### Calculated effective hole mass, effective electron mass and minimum direct gap of sheets that contain selenium

For 7 sheets that contain selenium we calculated the effective hole mass, effective electron mass and minimum direct gap with LDA, running VASP, and the results are summarised below. The geometries used here come from an earlier relaxation with PBE+D3(BJ).

| crystal | form | hole mass (mₑ) | electron mass (mₑ) | minimum direct gap (eV) |
|---|---|---|---|---|
| GaTlTeSe | 2 layers | 1.3 | 0.10 | 0.7 |
| W3Se2S4 | 2 layers | 1.0 | 0.64 | 1.5 |
| MoSe2 | 5 layers | 0.9 | 0.64 | 1.3 |
| InBiSe3 | 3 layers | 0.5 | 0.33 | 0.9 |
| As4Se3S3 | single layer | 0.4 | 0.14 | 0.9 |
| As2Se3 | 3 layers | 0.3 | 0.58 | 1.0 |
| ZrSnSe3S | 2 layers | 0.3 | 0.59 | 0.8 |

The minimum direct gap generally follows the effective electron mass: where one is larger, the other is usually larger. The tendency does not hold for ZrSnSe3S against InBiSe3: the effective electron mass is larger for ZrSnSe3S (0.59 mₑ against 0.33 mₑ), whereas its minimum direct gap is smaller (0.8 eV against 0.9 eV).